## Fermi velocity and lattice parameter a of crystals of the WC type, calculated values

Below are 11 crystals of the WC type with their Fermi velocity and lattice parameter a. The values were calculated with r2SCAN, using VASP.

| crystal | mean Fermi velocity (×10⁵ m/s) | a (Å) |
|---|---|---|
| MoSb | 5.62 | 3.57 |
| ZrGa | 3.42 | 3.14 |
| NbC | 3.74 | 3.06 |
| TaC | 3.80 | 3.05 |
| WB | 4.42 | 2.96 |
| MoN | 6.40 | 2.86 |
| VC | 3.70 | 2.84 |
| AlW | 6.71 | 2.83 |
| PtMo | 5.87 | 2.80 |
| AlNi | 6.51 | 2.72 |
| CrN | 3.36 | 2.67 |

The lattice parameter a does not follow the Fermi velocity in any clear way in this set. Down one group, with the rest of the formula fixed, the lattice parameter a has no consistent direction: VC 2.84 Å, NbC 3.06 Å, TaC 3.05 Å. The lattice parameter a ranges from 2.67 Å for CrN to 3.57 Å for MoSb.